### Calculated formation energy, maximum atomic spin moment and band gap on the k-point mesh of crystals of four elements

Calculations with PBE+U in VASP yield the formation energy, maximum atomic spin moment and band gap on the k-point mesh of 16 crystals of four elements, which the table collects. Gaps under 0.1 eV are given as zero.

| crystal | structure | formation energy (eV/atom) | max. spin moment of an atom (μB) | gap on the k-point mesh (eV) |
|---|---|---|---|---|
| Ta2MnZn2O8 | C2/c | -2.683 | 4.6 | 3.0 |
| YNb2FeO8 | P2/c | -2.991 | 4.3 | 2.5 |
| Rb4Mg3NiF12 | Cmmm | -3.306 | 1.9 | 5.2 |
| Ba3Mn2RuO9 | Cm | -2.429 | 3.7 | 0.8 |
| Mn7AgRh2O12 | C2 | -1.624 | 4.6 | 0.0 |
| Mg4InFeO7 | P6_3/mmc | -2.557 | 4.3 | 0.8 |
| Al2FeO4F | P1 | -2.752 | 4.3 | 2.3 |
| TaCr3Ag2O8 | P6_3mc | -2.043 | 3.0 | 1.7 |
| CrTl4CuF8 | P4/mmm | -2.181 | 3.3 | 0.0 |
| BaYNiF7 | C2/c | -3.690 | 1.8 | 4.6 |
| Eu2Al2Ga6Os | P4/mmm | -0.229 | 6.7 | 0.0 |
| NaMgVF6 | P-31c | -3.371 | 1.9 | 2.6 |
| KTa2MnO7 | Pmc2_1 | -2.824 | 4.1 | 0.5 |
| Cs2NaCrF6 | R-3m | -3.121 | 2.9 | 4.1 |
| Cs2MgNiF6 | P4/mmm | -3.009 | 1.8 | 5.1 |
| Li5Cr4FeO10 | R-3m | -2.316 | 4.3 | 1.7 |

On the whole, a larger maximum atomic spin moment goes with a higher formation energy. YNb2FeO8 and TaCr3Ag2O8 go against this tendency: YNb2FeO8 has the larger maximum atomic spin moment of the two (4.3 μB against 3.0 μB), yet its formation energy, -2.991 eV/atom, is lower than that of TaCr3Ag2O8, -2.043 eV/atom.

These calculations leave open whether all the crystals can be made, and a number of them exist only on paper.